**Results for crystals of space group Cmmm: density, mean nearest-neighbour distance and band gap**

The table lists density, mean nearest-neighbour distance and band gap for 8 crystals of space group Cmmm, calculated with rev-vdW-DF2 in Quantum ESPRESSO. The mean atomic mass needs no calculation, since the formula already fixes it.

| crystal | mean atomic mass (u) | density (g/cm³) | mean nearest-neighbour distance (Å) | band gap (eV) |
|---|---|---|---|---|
| AuBiF4 | 80.3 | 6.91 | 2.30 | 0.404 |
| AuSbF4 | 65.8 | 5.87 | 2.24 | 0.517 |
| AuAsF4 | 58.0 | 5.79 | 2.12 | 0.504 |
| BiSbO4 | 65.8 | 7.49 | 2.07 | 0.784 |
| TlAuH4 | 67.6 | 8.43 | 1.88 | 0.000 |
| CuBiH4 | 46.1 | 6.80 | 1.77 | 0.000 |
| GaAuH4 | 45.1 | 6.51 | 1.61 | 0.000 |
| BeCdH2F2 | 26.9 | 3.59 | 1.59 | 3.278 |

No crystal here exceeds the mean nearest-neighbour distance of AuBiF4, which is 2.30 Å, and none falls below that of BeCdH2F2, which is 1.59 Å. There is a tendency for the mean nearest-neighbour distance to be larger in crystals whose mean atomic mass is higher.

TlAuH4 and AuAsF4 go against this. The mean atomic mass is 67.6 u for TlAuH4 and 58.0 u for AuAsF4, while the mean nearest-neighbour distance is 1.88 Å for TlAuH4 and 2.12 Å for AuAsF4, so TlAuH4 has the smaller mean nearest-neighbour distance despite its higher mean atomic mass. Replacing one element by its heavier group neighbours, as in AuAsF4 2.12 Å, AuSbF4 2.24 Å, AuBiF4 2.30 Å, increases the mean nearest-neighbour distance each time.